## Table of minimum direct gaps for crystals of three elements

Listed here are minimum direct gaps for 11 crystals of three elements. They were obtained from calculations with PySCF 2.15.1 at the PBE0 level. The crystal structures had been relaxed with PBEsol before these calculations. The mean atomic mass is not a calculated quantity. It follows directly from the chemical formula.

```
crystal	structure	minimum direct gap (eV)	mean atomic mass (u)
ZnHg2Te3	I-4m2	0.94	141.6
HgCdTe2	P-4m2	1.10	142.1
Ba2AgSb	Heusler	1.45	126.1
GaInP2	P-4m2	2.42	61.6
Ag2ICl	P3m1	2.43	94.5
ScAlN2	P4/mmm	2.48	25.0
TiSiC2	P6_3mc	2.58	25.0
ScInN2	P3m1	3.11	46.9
AlAgS2	R3m	3.47	49.7
BaTiO3	R3m	4.87	46.6
HfSiO4	F-43m	7.23	45.1
```

There is a tendency for the mean atomic mass to be lower in crystals whose minimum direct gap is larger, with some exceptions. A counterexample is AlAgS2 against ScAlN2: its minimum direct gap is larger (3.47 eV against 2.48 eV), but its mean atomic mass of 49.7 u is higher than the 25.0 u of ScAlN2.

A further exception is BaTiO3. Its minimum direct gap is larger than that of TiSiC2 (4.87 eV against 2.58 eV), yet its mean atomic mass is higher (46.6 u against 25.0 u). At the upper end of the minimum direct gap range is HfSiO4 with 7.23 eV. At the lower end is ZnHg2Te3 with 0.94 eV.